# Rhodium-doped crystals: change in volume per atom and distance to the site's neighbours

Below are PBEsol results for 8 rhodium-doped crystals. The calculations were run in the unnamed code and give the change in volume per atom and distance to the site's neighbours of each crystal.

<table>
<tr><th>crystal</th><th>crystal structure</th><th>defect</th><th>change in volume (%)</th><th>mean distance to neighbours (Å)</th></tr>
<tr><td>HfO2</td><td>P2_1/c</td><td>Rh-doped, cell of 24 atoms</td><td>-0.51</td><td>2.144</td></tr>
<tr><td>Cu2O</td><td>Pn-3m</td><td>Rh-doped, cell of 24 atoms</td><td>0.54</td><td>2.013</td></tr>
<tr><td>CaF2</td><td>fluorite</td><td>Rh-doped, cell of 24 atoms</td><td>-0.93</td><td>2.320</td></tr>
<tr><td>CoSi2</td><td>fluorite</td><td>Rh-doped, cell of 24 atoms</td><td>1.04</td><td>2.333</td></tr>
<tr><td>HfN</td><td>rock salt</td><td>Rh-doped, cell of 32 atoms</td><td>0.12</td><td>2.329</td></tr>
<tr><td>Ni</td><td>fcc</td><td>Rh-doped, cell of 27 atoms</td><td>1.51</td><td>2.481</td></tr>
<tr><td>Nb</td><td>bcc</td><td>Rh-doped, cell of 32 atoms</td><td>-0.96</td><td>2.798</td></tr>
<tr><td>Mo</td><td>bcc</td><td>Rh-doped, cell of 32 atoms</td><td>-0.31</td><td>2.749</td></tr>
</table>

Within this set, the distance to the site's neighbours does not follow the change in volume per atom in any evident way. Of all crystals listed, Rh-doped Ni has the largest change in volume per atom (1.51 %). Rh-doped Nb has the smallest change in volume per atom (-0.96 %).